Table of change in volume per atom and distance to the site's neighbours: point defects in crystals that contain lithium

This table holds change in volume per atom and distance to the site's neighbours of 12 point defects in crystals that contain lithium. Each value is an r2SCAN result from VASP.

```
crystal      crystal structure                      defect  change in volume (%)  mean distance to neighbours (Å)
LiTaS2                P6_3/mmc  Na-doped, cell of 32 atoms                  1.90                            2.637
LiHg                 CsCl type   Y-doped, cell of 32 atoms                  4.02                            3.043
Li8AlGa3Rh4              P-43m  Hg-doped, cell of 32 atoms                  2.07                            2.687
LiMgPtSn                 F-43m  Ti-doped, cell of 32 atoms                 −0.45                            2.739
LiPd2Ge                Heusler  Au-doped, cell of 32 atoms                  0.95                            2.640
Li3PO4                  Pmn2_1  Br-doped, cell of 32 atoms                  8.36                            2.265
LiPt2              cubic Laves                      25% Bi                  4.11                            3.184
LiZn3                 P6_3/mmc                    5.56% Ag                  1.26                            2.722
Li2CdPd                Heusler                      25% In                  0.01                            2.719
RbLiSe                  P4/nmm  Cd-doped, cell of 24 atoms                  4.01                            2.851
Li6AlCu                  P-6m2                    8.33% Ag                 −2.79                            2.802
NaLi3S2                  Fd-3m  Sr-doped, cell of 24 atoms                  6.64                            3.139
```

Across these crystals, change in volume per atom does not follow distance to the site's neighbours in any clear way.